**Point defects in crystals that contain hafnium compared by distance to the site's neighbours and change in volume per atom**

For 15 point defects in crystals that contain hafnium, we calculated the distance to the site's neighbours and change in volume per atom with PET-OMAD-S, using UPET. The results are collected in the table that follows.

```
crystal,crystal structure,defect,mean distance to neighbours (Å),change in volume (%)
ZrHf3O8,I-42m,16.7% Si,1.687,-1.1
Zr3HfN4,P-3m1,5.56% Ti,2.217,-0.8
ZrHfTa2Si4,Pmm2,"25% Nb, +2% biaxial strain in the (001) plane",2.868,0.1
Hf,hcp,"Sc-doped, cell of 36 atoms",3.145,0.1
HfMoCN,P3m1,"O-doped, cell of 36 atoms",2.264,0.1
HfTa2NbN4,P-6m2,"Zr-doped, cell of 32 atoms",2.264,0.2
HfPdSi,Pnma,12.5% Zr,3.030,0.2
HfTiMo2Si4,Pmm2,6.25% Ge,2.852,0.4
HfMoC,P3m1,"B-doped, cell of 27 atoms",2.231,0.6
HfTiN2,P-3m1,5.56% C,2.206,0.6
MgHfP2,R-3m,"Ge-doped, cell of 28 atoms",2.703,0.7
ZrHfV4,F-43m,"Na-doped, cell of 24 atoms",3.120,1.2
ZrHfN2,C2/m,25% C,2.263,2.0
HfNbCN,R3m,"Si-doped, +1.5% biaxial strain in the (0001) plane, cell of 28 atoms",2.441,2.1
HfN,rock salt,12.5% Sn,2.366,4.2
```

Of all the crystals in the table, HfN with 12.5% Sn has the largest change in volume per atom, at 4.2 %, and ZrHf3O8 with 16.7% Si has the smallest, at -1.1 %. There is no evident pattern connecting the distance to the site's neighbours with the change in volume per atom among these crystals.